## Crystals that contain zinc: band gaps from calculation

The band gaps shown for these 9 crystals that contain zinc are calculated values, obtained with revPBE in GPAW 26.7.0. The atomic positions and cell shapes were taken from PBEsol relaxations done beforehand. Mean atomic masses are fixed by the formula alone and are not outputs of the calculations.

| crystal | band gap (eV) | mean atomic mass (u) |
|---|---|---|
| Zn3Te2Se (C222) | 1.2 | 88.39 |
| ZnCdSe2 (P-4m2) | 1.0 | 83.93 |
| ZnSnTeC (R3m) | 0.0 | 80.93 |
| CaZn5 (P6/mmm) | 0.0 | 61.16 |
| ZnIn2S4 (spinel) | 1.5 | 60.47 |
| KZnAs (P6_3/mmc) | 0.6 | 59.80 |
| ZnCuO2 (P4/nmm) | 0.0 | 40.23 |
| Zn2SbAsO7 (C2/m) | 1.4 | 39.95 |
| ZnFeB8 (C2/m) | 0.0 | 20.77 |

Set against each other, the mean atomic masses and band gaps of these crystals scatter without a clear pattern. The mean atomic mass of ZnCuO2 is 40.23 u, almost that of Zn2SbAsO7, 39.95 u. Their band gaps, 0.0 eV and 1.4 eV, are clearly apart.